The unnamed code was used to calculate change in volume per atom, gap between filled and empty levels, distance to the site's neighbours and maximum atomic spin moment at the r2SCAN level for 10 point defects in crystals that contain oxygen, and the table reports the values obtained.

```
crystal,crystal structure,defect,change in volume (%),gap between filled and empty levels (eV),mean distance to neighbours (Å),max. spin moment of an atom (μB)
CaGe2O5,Pbam,"In-doped, cell of 32 atoms",3.88,0.00,2.1056,0.216
ThHf2O6,P-31m,2.78% N,0.36,1.72,2.2450,0.657
Sc2AlGaO6,R3,"Zn-doped, cell of 40 atoms",0.43,0.00,2.0751,0.125
YAlO3,R32,4.17% N,0.59,1.43,2.0966,0.591
LaYNb2O8,C2,25% Zr,0.59,0.00,2.0218,0.239
La2MgGeO6,R-3,"In-doped, cell of 40 atoms",3.29,0.00,2.0974,0.069
Sr3V2O8,R-3m,8.33% In,-0.45,0.58,2.7365,0.274
Ti3Pb2O8,C2/m,"Ga-doped, cell of 26 atoms",-0.73,0.23,1.8473,0.354
LiNbO3,R3c,"Si-doped, cell of 40 atoms",-0.60,0.07,1.8130,0.267
LaVO4,P2_1/c,"Ti-doped, cell of 24 atoms",1.25,0.91,1.8263,0.622
```

On the whole, gap between filled and empty levels follows maximum atomic spin moment. Entries with a larger maximum atomic spin moment mostly show a larger gap between filled and empty levels. The tendency does not hold for Ga-doped Ti3Pb2O8 compared with Sr3V2O8 with 8.33% In. Although the maximum atomic spin moment of Ga-doped Ti3Pb2O8 is larger (0.354 μB against 0.274 μB), its gap between filled and empty levels, 0.23 eV, is smaller than the 0.58 eV of Sr3V2O8 with 8.33% In. Of all entries, ThHf2O6 with 2.78% N has the largest maximum atomic spin moment, 0.657 μB, and In-doped La2MgGeO6 the smallest, 0.069 μB.